Entries: 15 crystals that contain yttrium. For each, heat capacity at 300 K and Poisson's ratio as calculated with PET-OMAD-S (UPET 0.3.1).

| crystal | isobaric heat capacity at 300 K (J/(K·mol of atoms)) | Poisson's ratio |
|---|---|---|
| Y3AlC (Pm-3m) | 22.95 | 0.170 |
| YPtBi (half-Heusler) | 24.73 | 0.288 |
| YPb3 (Cu3Au type) | 25.75 | 0.422 |
| YNi2B2C (I4/mmm) | 18.93 | 0.300 |
| Y4Sb3P (Pm-3m) | 24.62 | 0.250 |
| YScN2 (R3m) | 19.65 | 0.367 |
| Y3InC (Pm-3m) | 23.10 | 0.188 |
| YNi2 (cubic Laves) | 24.27 | 0.312 |
| Y2PS (P4/mmm) | 23.00 | 0.264 |
| YInCu2 (Heusler) | 24.92 | 0.321 |
| Y3TlC (Pm-3m) | 23.15 | 0.180 |
| Y2Si2O7 (C2/m) | 17.42 | 0.315 |
| YTaO4 (I4_1/amd) | 19.56 | 0.360 |
| YSc3Pt4Sb4 (P-43m) | 24.10 | 0.298 |
| YC2 (I4/mmm) | 18.76 | 0.308 |

Poisson's ratio versus heat capacity at 300 K: no discernible pattern. Averaged over the 5 crystals that contain carbon, the Poisson's ratio is 0.229. Over the rest it is 0.320.